Below are lattice parameter c, volume per atom and band gap for 7 crystals of space group I4_1md that contain oxygen. These are calculated values, obtained with PBEsol in SIESTA.

| crystal | c (Å) | volume per atom (Å³) | band gap (eV) |
|---|---|---|---|
| HfTiO4 | 6.161 | 11.363 | 2.33 |
| TaRhO4 | 5.978 | 11.096 | 0.88 |
| NbRhO4 | 5.935 | 11.099 | 0.81 |
| TiSnO4 | 6.239 | 11.461 | 1.50 |
| TaAlO4 | 5.930 | 10.323 | 2.44 |
| RhSbO4 | 6.361 | 11.446 | 0.00 |
| SnSiO4 | 5.975 | 10.213 | 1.89 |

TiSnO4 and SnSiO4 mark the two ends of the volume per atom range. The value is 11.461 Å³ for TiSnO4 and 10.213 Å³ for SnSiO4. The lattice parameter c and the volume per atom tend to increase together in this table. The tendency does not hold for TaRhO4 and NbRhO4. Here TaRhO4 has the larger lattice parameter c, 5.978 Å against 5.935 Å, but a smaller volume per atom, 11.096 Å³ against 11.099 Å³.